This entry records the minimum optical phonon frequency and band gap of 8 crystals that contain aluminium. The values came from PBE calculations run in Quantum ESPRESSO 7.5. The column for mean atomic mass came from the chemical formula alone, not from any calculation.

| crystal | mean atomic mass (u) | min. optical phonon at Γ (cm⁻¹) | band gap (eV) |
|---|---|---|---|
| LuScAl2O6 (Fm-3m) | 37.0 | -357.4 | 1.8 |
| VAl2 (P6/mmm) | 35.0 | 27.9 | 0.0 |
| Al2GaInSb4 (P-4m2) | 90.7 | 41.1 | 0.3 |
| Al3InP4 (Amm2) | 40.0 | 68.8 | 1.4 |
| AlInB2N4 (Pm) | 27.4 | 86.3 | 0.8 |
| ScAl2InN4 (I-4) | 33.7 | 184.5 | 2.5 |
| AlB3N4 (R3m) | 14.4 | 202.4 | 2.9 |
| TiAlC2 (R-3m) | 24.7 | 207.4 | 0.0 |

TiAlC2 came out with the highest minimum optical phonon frequency (207.4 cm⁻¹), while LuScAl2O6 had the lowest minimum optical phonon frequency (-357.4 cm⁻¹). In most cases, a crystal with a higher mean atomic mass showed a lower minimum optical phonon frequency. Against this tendency, the minimum optical phonon frequency of Al2GaInSb4 (41.1 cm⁻¹) was higher than that of LuScAl2O6 (-357.4 cm⁻¹), even though Al2GaInSb4 had the higher mean atomic mass (90.7 u against 37.0 u). Band gaps from PBE are usually smaller than measured ones. Imaginary phonon frequencies were entered in the table as negative numbers. Any such entry showed that the structure was not stable in this form. Whether every one of these crystals can actually be made was not settled by the calculations, and some are known only on paper.